Using HSE06 as implemented in the unnamed code, we obtain the formation energy and volume per atom of 19 crystals that contain bismuth, shown in the table.

```
crystal,structure,formation energy (eV/atom),volume per atom (Å³)
Gd4BiSbO4,P4/mmm,-2.752,20.6
Gd4BiSbO4,Pmmn,-2.747,20.6
Y3BiSe2O4,Amm2,-2.678,17.7
LuAl2BiO6,P4/mmm,-2.612,10.1
Ba2TaBiO6,C2/m,-2.576,15.7
Sr2ScBiO6,R-3,-2.481,13.7
TaNbBi2O8,P2,-2.173,13.2
BiVO4,I4_1/a,-1.951,12.7
YBi3Se2O4,Amm2,-1.494,18.2
Lu2BiN,P4/nmm,-1.376,22.0
SrAgBiSe3,P2_1/m,-0.938,27.6
Sr2ZnBiP,P2_1/m,-0.937,31.3
Ba2SrCaCu4Bi4,C2/m,-0.689,28.7
LiIn2BiSe2,I-4m2,-0.629,30.0
In2AgBiSe2,I-4m2,-0.329,31.5
Al2GaCd3Bi3Te3,Cm,-0.306,33.6
Ga2In2Bi3As,Pmm2,-0.093,32.6
In4Bi3Sb,I4mm,-0.018,30.2
AlGa3Bi3N,Pmm2,0.123,25.1
```

With 0.123 eV/atom, AlGa3Bi3N tops the table in formation energy, and Gd4BiSbO4 (P4/mmm) comes last with −2.752 eV/atom. The data show a broad trend in which the volume per atom is larger where the formation energy is higher. Compared with Gd4BiSbO4 (P4/mmm), BiVO4 has a higher formation energy (−1.951 eV/atom against −2.752 eV/atom) but a smaller volume per atom (12.7 Å³ against 20.6 Å³), contrary to the trend. The 9 crystals that contain oxygen have a mean formation energy of −2.385 eV/atom, and the others one of −0.519 eV/atom.